Lattice parameter b and lattice parameter c for a set of crystals of space group Pmn2_1 that contain copper

Listed below are 7 crystals of space group Pmn2_1 that contain copper. For each, the lattice parameter b and lattice parameter c were obtained by calculation with PBE in CP2K.

| crystal | b (Å) | c (Å) |
|---|---|---|
| CuAuGe2 | 6.758 | 4.83 |
| AlCu2Sb | 6.596 | 5.08 |
| CoCuSn2 | 6.562 | 5.48 |
| CoCuGe2 | 5.428 | 5.97 |
| CoCuSi2 | 5.210 | 5.70 |
| Ga2CoCu | 5.156 | 5.09 |
| CuSeS | 4.915 | 6.08 |

The lattice parameter c and the lattice parameter b tend to move in opposite directions across the table. Of CoCuGe2 and Ga2CoCu, it is CoCuGe2 that has the larger lattice parameter c (5.97 Å, against 5.09 Å for Ga2CoCu). Its lattice parameter b, however, is larger: 5.428 Å against 5.156 Å.

For AlCu2Sb and Ga2CoCu, nearly equal values of lattice parameter c (5.08 Å, 5.09 Å) are accompanied by clearly different values of lattice parameter b (6.596 Å, 5.156 Å). The lattice parameter c ranges from 4.83 Å for CuAuGe2 to 6.08 Å for CuSeS. The series CoCuSi2 5.70 Å, CoCuGe2 5.97 Å, CoCuSn2 5.48 Å differs in one element only, taken from successive periods of the same group. The lattice parameter c is not monotonic along it.